Let's start with the table. It holds the ionisation energy, band gap and electron affinity of 9 films that contain tin, all computed with HSE06@PBE in GPAW 26.7.0. We took the structures as relaxed with PBEsol and did not relax them again.

| crystal | crystal structure | film | ionisation energy (eV) | band gap (eV) | electron affinity (eV) |
|---|---|---|---|---|---|
| Cs2SnBr6(111) | Fm-3m | 6.2 Å | 7.1 | 2.89 | 4.239 |
| CdSnO3(001) | C2/m | 7.0 Å | 8.8 | 2.61 | 6.198 |
| GeSnO4(010) | Cmmm | 16.4 Å | 8.6 | 2.43 | 6.222 |
| SnSO(001) | P2_13 | 11.5 Å | 7.0 | 1.98 | 5.024 |
| SnPbSeS(11-20) | R3m | 4.2 Å | 5.1 | 1.88 | 3.198 |
| HfSnS4(110) | – | 8 Å, S at the surface | 6.7 | 1.81 | 4.941 |
| Zr3Sn3Se2S10(110) | – | 8 Å, Se at the surface | 6.6 | 1.68 | 4.937 |
| Na2CdSnS4(001) | I-42m | 13.1 Å | 6.9 | 1.59 | 5.280 |
| Si2Ge3Sn(010) | Imm2 | 6.1 Å, H-capped | 4.6 | 1.57 | 3.012 |

If you scan the band gap column, the top value belongs to Cs2SnBr6(111) with 2.89 eV and the bottom value to Si2Ge3Sn(010) with 1.57 eV. As a rough pattern, crystals with a larger band gap also tend to have a higher ionisation energy, though not every pair follows it. One pair that breaks the pattern is SnPbSeS(11-20) and Na2CdSnS4(001). The band gap of SnPbSeS(11-20) is 1.88 eV and that of Na2CdSnS4(001) is 1.59 eV, yet the ionisation energy of SnPbSeS(11-20), 5.1 eV, is lower than the 6.9 eV of Na2CdSnS4(001). Group the crystals into those that contain sulfur, 5 of them, and the others. The mean band gap is 1.79 eV for the first group and 2.38 eV for the second.